This table contains the volume per atom, formation energy and density of 13 crystals of space group Cmmm. All values were obtained from calculations with PW91 in VASP.

| crystal | volume per atom (Å³) | formation energy (eV/atom) | density (g/cm³) |
|---|---|---|---|
| TaAl6W | 15.6 | −0.224 | 7.008 |
| NbMo | 16.9 | −0.070 | 9.251 |
| NbAl6W | 15.6 | −0.275 | 5.838 |
| ZrSiS4 | 20.3 | −0.863 | 3.382 |
| ZrSiO4 | 10.5 | −2.918 | 4.817 |
| TiAl6W | 15.4 | −0.304 | 5.293 |
| Re2MoO9 | 15.1 | −1.757 | 5.610 |
| TaW4Mo3 | 16.2 | −0.033 | 15.392 |
| MoTe2O9 | 15.0 | −1.208 | 4.582 |
| ZrSiSe4 | 24.1 | −0.642 | 4.999 |
| InAg2Sn | 21.9 | 0.045 | 8.522 |
| Cr2MoO9 | 13.7 | −1.546 | 3.476 |
| Ti3TaW4 | 16.5 | −0.002 | 13.330 |

The highest formation energy in the table belongs to InAg2Sn, at 0.045 eV/atom, while the lowest is that of ZrSiO4, at −2.918 eV/atom. A tendency can be observed for the formation energy to be higher in crystals whose density is higher, though not without exceptions. The tendency does not hold for ZrSiO4 and ZrSiS4. The density is 4.817 g/cm³ for ZrSiO4 and 3.382 g/cm³ for ZrSiS4, but the formation energy of ZrSiO4, −2.918 eV/atom, is lower than the −0.863 eV/atom of ZrSiS4. The 4 crystals that contain oxygen have a mean formation energy of −1.857 eV/atom, against −0.263 eV/atom for the remaining crystals. It is generally observed that PW91 slightly overestimates volumes relative to measurement, which leads to densities that are slightly too low.